Crystals of 5 elements: volume per atom, formation energy and Young's modulus

Here are calculated values for 7 crystals of 5 elements, covering volume per atom, formation energy and Young's modulus, obtained with SevenNet-l3i5 using SevenNet. The mean atomic mass does not depend on the calculations at all, as it is fixed by the formula.

| crystal | mean atomic mass (u) | volume per atom (Å³) | formation energy (eV/atom) | Young's modulus (GPa) |
|---|---|---|---|---|
| Sc2GaInSi4O14 (C2) | 28 | 11.67 | -2.701 | 166.1 |
| SrZrSnPbO6 (Pm) | 60 | 14.60 | -2.300 | 156.7 |
| Mg4Zr2SiGeN8 (P1) | 31 | 13.14 | -0.990 | 147.3 |
| ScZr3HfAlN2 (P3m1) | 69 | 17.01 | -1.037 | 132.3 |
| ScZrHf3AlN2 (P3m1) | 91 | 16.68 | -1.039 | 130.5 |
| Al2GaInSb2As2 (Cc) | 79 | 28.23 | -0.253 | 57.4 |
| AlGaIn2Te3Se (Immm) | 99 | 27.88 | -0.263 | 48.5 |

There is a general tendency for the mean atomic mass to be lower where the Young's modulus is higher, with some exceptions. The trend breaks for SrZrSnPbO6 relative to Mg4Zr2SiGeN8, where a higher Young's modulus (156.7 GPa rather than 147.3 GPa) comes with a mean atomic mass that is higher, namely 60 u rather than 31 u.